# Electron affinity and minimum direct gap in sheets that contain phosphorus

Using PBEsol as implemented in GPAW 26.7.0, the electron affinity and minimum direct gap were computed for 11 sheets that contain phosphorus. The table summarizes these values.

```
crystal,electron affinity (eV),minimum direct gap (eV)
PbPSe3,4.12,1.724
FePS3,4.61,0.350
AsP,3.98,0.688
GaP,4.21,2.055
PbPTe3,4.06,1.129
AlBP2,3.68,1.753
SnPHO3,1.80,4.147
P2Se3,3.68,1.960
PbPS3,3.95,2.217
In2PICl2,5.10,0.152
GeSnPCl,4.42,1.271
```

In this set, In2PICl2 stands at the top in electron affinity, with 5.10 eV, and SnPHO3 at the bottom, with 1.80 eV. A larger minimum direct gap usually goes together with a smaller electron affinity in this table. Not every pair follows this rule. With 2.055 eV against 0.688 eV, GaP has a larger minimum direct gap than AsP, but its electron affinity is larger: 4.21 eV compared with 3.98 eV.